Computed distance to the site's neighbours and density of states near the Fermi level, point defects in crystals that contain tin

Below are the distance to the site's neighbours and density of states near the Fermi level for 10 point defects in crystals that contain tin. All values are my own calculations, done with r2SCAN+rVV10 in the unnamed plane-wave code.

```
crystal   crystal structure                      defect  mean distance to neighbours (Å)  DOS within 0.4 eV of the Fermi level (states/eV per atom)
Ir5Sn7                 I4mm  Co-doped, cell of 36 atoms                           2.6947                                                        0.4
TiSnSe                 P3m1                    11.1% In                           3.2423                                                        0.6
SnO                  P4/nmm  Te-doped, cell of 32 atoms                           2.1762                                                        0.1
SiSnTe               P4/nmm   P-doped, cell of 24 atoms                           2.7125                                                        0.4
NiCuPdSn               Pmmm                      25% Ag                           2.7370                                                        0.4
Au2PdSn3               R-3c  Ag-doped, cell of 24 atoms                           2.8576                                                        0.3
Sn                  diamond  Cu-doped, cell of 32 atoms                           2.5023                                                        0.3
CoSn2                I4/mcm                    6.25% Sb                           3.1270                                                        0.5
Ge3Sn5                P-43m  As-doped, cell of 32 atoms                           2.7225                                                        0.1
GeSn6C5                P3m1   N-doped, cell of 36 atoms                           2.2233                                                        0.2
```

On the whole, the distance to the site's neighbours is larger where the density of states near the Fermi level is higher. Cu-doped Sn and As-doped Ge3Sn5 go against this. Cu-doped Sn has the higher density of states near the Fermi level of the two, 0.3 states/eV per atom compared with 0.1 states/eV per atom, but its distance to the site's neighbours, 2.5023 Å, is smaller than the 2.7225 Å of As-doped Ge3Sn5. Likewise, Co-doped Ir5Sn7 does not follow the trend when set against Ag-doped Au2PdSn3: with 0.4 states/eV per atom its density of states near the Fermi level is higher than the 0.3 states/eV per atom of Ag-doped Au2PdSn3, and still its distance to the site's neighbours is smaller (2.6947 Å vs. 2.8576 Å).